Using the chgnet package with CHGNet 0.3.0, we computed the density and mean nearest-neighbour distance of 12 crystals of three elements, and the table reports the results.

```
crystal	structure	density (g/cm³)	mean nearest-neighbour distance (Å)
Al2InP3	Cmc2_1	3.260	2.41
Al7InN8	P3m1	3.834	1.91
NbAlO4	C2/m	4.162	1.88
CoNiSi4	R-3m	4.894	2.29
Fe2PbO4	Ama2	5.473	1.97
ZnGeO3	R-3	5.973	1.92
Ta3Al3N8	P-6	6.140	1.88
GaInO3	R-3	6.664	2.01
Ba2PbO4	I4/mmm	7.013	2.30
NbCrN2	Pmm2	7.309	2.11
MgTa2O6	P4_2/mnm	7.574	2.01
HfWO5	Pmma	8.047	1.94
```

Of all entries, HfWO5 shows the highest density and Al2InP3 the lowest, at 8.047 g/cm³ and 3.260 g/cm³ respectively. Sorting the crystals by mean nearest-neighbour distance does not bring any clear order into their densities.